Elastic constant C13 and volume per atom of crystals that contain aluminium, calculated values

Using VASP at the PBEsol level, I obtained the elastic constant C13 and volume per atom of 15 crystals that contain aluminium, as listed below. I obtained the mean atomic mass from the formula of each crystal, not from the calculations.

```
crystal	structure	C13 (GPa)	mean atomic mass (u)	volume per atom (Å³)
AlCd2AgTe4	I-42m	39	108.8	32.039
Al2CuPt	P4/mmm	159	78.1	13.669
ZrTaAlC	P-6m2	105	77.8	15.383
AlGaAu2O4	R-3m	112	69.3	11.520
AlGaSe3	R3c	45	66.7	20.790
TiAlAg	P3m1	67	60.9	16.207
Al2BSbAs2	I-4m2	55	56.1	21.517
Al3Ga2As4P	I-4m2	55	55.1	22.316
Al2HgS4	I-4	34	54.7	22.129
NaMg2AlSe4	I-42m	37	51.8	26.160
AlInCO	P6_3mc	88	42.5	12.299
Al4GaInP6	P3m1	44	39.9	21.175
Al3Cu	P-3m1	75	36.1	14.756
Al3Cu	P4/mmm	51	36.1	14.716
ScAl2InN4	P4mm	136	33.7	10.299
```

The elastic constant C13 is highest for Al2CuPt, with 159 GPa, and lowest for Al2HgS4, with 34 GPa. The elastic constant C13 and the volume per atom tend to move in opposite directions: where the elastic constant C13 is higher, the volume per atom is mostly smaller. The tendency does not hold for TiAlAg and Al3Cu (P4/mmm): although the elastic constant C13 of TiAlAg (67 GPa) is higher than that of Al3Cu (P4/mmm) (51 GPa), the volume per atom of TiAlAg (16.207 Å³) is larger than that of Al3Cu (P4/mmm) (14.716 Å³).